# Table of volume per atom, band gap on the k-point mesh and net spin moment per atom, crystals that contain molybdenum

This table holds calculated volume per atom, band gap on the k-point mesh and net spin moment per atom for 7 crystals that contain molybdenum. The calculations used PBE+U as implemented in VASP. Gaps under 0.1 eV are given as zero.

| crystal | structure | volume per atom (Å³) | gap on the k-point mesh (eV) | net moment per atom (μB) |
|---|---|---|---|---|
| Sr3CrMoO7 | I4mm | 13.72 | 1.44 | 0.0 |
| Ba4V6MoO16 | Fmm2 | 20.44 | 1.38 | 0.0 |
| Ni3MoF12 | I4/mmm | 15.24 | 0.00 | 0.0 |
| Cr2TlMo4O17 | P-3m1 | 15.68 | 0.00 | 0.1 |
| MgCoMo2O8 | C2/m | 13.77 | 2.90 | 0.2 |
| CsFeMo2O8 | P-3m1 | 19.96 | 2.51 | 0.4 |
| Gd2Mo4Si5 | Ibam | 16.56 | 0.00 | 1.3 |

Sr3CrMoO7 and MgCoMo2O8 have nearly the same volume per atom (13.72 Å³ and 13.77 Å³) but clearly different band gap on the k-point mesh (1.44 eV and 2.90 eV). No clear relation between the volume per atom and the band gap on the k-point mesh is seen in this table.